Density of states near the Fermi level and Fermi velocity of crystals that contain carbon from calculation

Using SIESTA, we computed the density of states near the Fermi level and Fermi velocity of 8 crystals that contain carbon at the vdW-DF-cx level. The results are listed in the table. Prior to these calculations, the crystal structures were relaxed with r2SCAN. The mean atomic mass is included for reference and is fixed by the formula, independent of the calculations.

\begin{tabular}{lrrrr}
\hline
crystal & structure & mean atomic mass (u) & DOS within 0.2 eV of the Fermi level (states/eV per atom) & mean Fermi velocity (×10⁵ m/s) \\
\hline
Mo2SiC & R-3m & 58.0 & 0.765 & 3.94 \\
ZrNbSiC & R3m & 56.1 & 0.713 & 3.18 \\
HfNbSiC & R3m & 77.9 & 0.724 & 3.29 \\
TiNbSiC & R3m & 45.2 & 0.607 & 4.13 \\
V2SiC & R-3m & 35.5 & 0.986 & 2.82 \\
NbAlSiC & R3m & 40.0 & 0.283 & 5.82 \\
Ta2SiC & R-3m & 100.5 & 0.652 & 5.24 \\
Nb2SiC & R-3m & 56.5 & 0.644 & 4.43 \\
\hline
\end{tabular}

In general, the density of states near the Fermi level decreases as the Fermi velocity increases, so that a higher Fermi velocity mostly goes with a lower density of states near the Fermi level. This trend is not without exceptions. Mo2SiC has a higher Fermi velocity than ZrNbSiC (3.94 ×10⁵ m/s against 3.18 ×10⁵ m/s), yet its density of states near the Fermi level is higher (0.765 states/eV per atom against 0.713 states/eV per atom).

Of all entries, the Fermi velocity is highest for NbAlSiC, at 5.82 ×10⁵ m/s, and lowest for V2SiC, at 2.82 ×10⁵ m/s. Along the series V2SiC 2.82 ×10⁵ m/s, Nb2SiC 4.43 ×10⁵ m/s, Ta2SiC 5.24 ×10⁵ m/s, in which a single element is replaced by the next member down its group, the Fermi velocity increases at every step.